Calculated density and volume per atom for crystals of space group P-3m1 that contain sulfur

The numbers below are calculated, not measured: density and volume per atom for 7 crystals of space group P-3m1 that contain sulfur, obtained with PBE in VASP. Only the mean atomic mass is not a result of the calculations, since it is just the formula weight divided by the number of atoms.

| crystal | mean atomic mass (u) | density (g/cm³) | volume per atom (Å³) |
|---|---|---|---|
| Mg4CdS3 | 38 | 3.2 | 19.77 |
| InBS2 | 47 | 4.7 | 16.83 |
| Sc2Ga4S | 57 | 4.8 | 19.95 |
| BeCd3S4 | 59 | 5.2 | 18.83 |
| Ga2Te2S | 85 | 5.4 | 26.43 |
| Ge2Sb2S | 84 | 5.9 | 23.69 |
| ZnAg2S2 | 69 | 6.2 | 18.56 |

Of all the entries, Mg4CdS3 has the lowest density (3.2 g/cm³), while ZnAg2S2 has the highest (6.2 g/cm³). On the whole, density and mean atomic mass rise together here. Where the density is higher, the mean atomic mass is usually higher as well.

For ZnAg2S2 and Ga2Te2S, the density is 6.2 g/cm³ and 5.4 g/cm³, and the mean atomic mass is 69 u and 85 u. Here the crystal with the higher density has the lower mean atomic mass, against the tendency. Ga2Te2S is less dense than ZnAg2S2 despite having heavier atoms. With a volume per atom of 26.43 Å³ against 18.56 Å³, the extra room explains the difference.